This entry covers 10 crystals of three elements. Their mean nearest-neighbour distance, effective hole mass, minimum direct gap and effective electron mass come from r2SCAN calculations run in the unnamed code.

```
crystal             mean nearest-neighbour distance (Å)  hole mass (mₑ)  minimum direct gap (eV)  electron mass (mₑ)
SrMgO4 (I422)                                     1.812            1.42                     3.49               0.873
Sr3Ti2O7 (I4/mmm)                                 2.111            1.42                     2.62               0.638
Y3GaN4 (P-43m)                                    2.122            1.48                     0.77               0.277
SrAg2O2 (I4_1/amd)                                2.157            0.58                     1.79               0.871
Cs2Ge2O3 (R-3m)                                   2.249            0.31                     1.45               0.300
In4AsP3 (P3m1)                                    2.571            0.16                     0.74               0.061
Zr3HfSe8 (I-42m)                                  2.635            0.39                     1.05               0.275
ZnPbTe2 (R3m)                                     2.772            0.42                     1.62               0.411
MgPb2S3 (P-3m1)                                   2.822            0.25                     1.26               0.302
In2ICl (P4/mmm)                                   3.365            0.24                     1.04               0.365
```

Of all the crystals listed, In2ICl comes out with the largest mean nearest-neighbour distance (3.365 Å), while SrMgO4 has the smallest (1.812 Å). Crystals with a larger effective hole mass mostly have a smaller mean nearest-neighbour distance. ZnPbTe2 and Cs2Ge2O3 go against this: ZnPbTe2 has an effective hole mass of 0.42 mₑ and Cs2Ge2O3 one of 0.31 mₑ, but the mean nearest-neighbour distance is 2.772 Å for ZnPbTe2 and 2.249 Å for Cs2Ge2O3, so that of ZnPbTe2 is larger.